# The minimum direct gap and electron affinity of films with (11-20) faces

Here I collect 8 films with (11-20) faces and give their minimum direct gap and electron affinity, each calculated with HSE06@PBE using GPAW. All structures come from an earlier relaxation with PBEsol.

```
crystal	crystal structure	film	minimum direct gap (eV)	electron affinity (eV)
MgCdTe2(11-20)	P3m1	11.4 Å	2.680	3.33
GeSnTeSe(11-20)	R3m	4.2 Å	1.339	3.66
Cs2BrCl(11-20)	R-3m	7.5 Å	4.862	1.26
Pb2SeS(11-20)	P3m1	5.0 Å	2.385	2.55
AlGa2As3(11-20)	–	8 Å, As at the surface	2.087	3.83
GeSn2Te2Se(11-20)	P3m1	8.5 Å	1.011	3.84
Cd2TeSe(11-20)	R3m	11.1 Å	1.884	3.96
Zn3Te2S(11-20)	P3m1	6.2 Å	2.771	3.45
```

Of all the crystals here, Cs2BrCl(11-20) has the largest minimum direct gap (4.862 eV), while GeSn2Te2Se(11-20) has the smallest (1.011 eV). A larger minimum direct gap usually goes with a smaller electron affinity here. Compare Zn3Te2S(11-20) with Pb2SeS(11-20). Although Zn3Te2S(11-20) has the larger minimum direct gap, 2.771 eV against 2.385 eV, its electron affinity of 3.45 eV is larger than that of Pb2SeS(11-20), 2.55 eV. Of the crystals in the table, 4 contain selenium. Their mean minimum direct gap is 1.655 eV, while the others average 3.100 eV.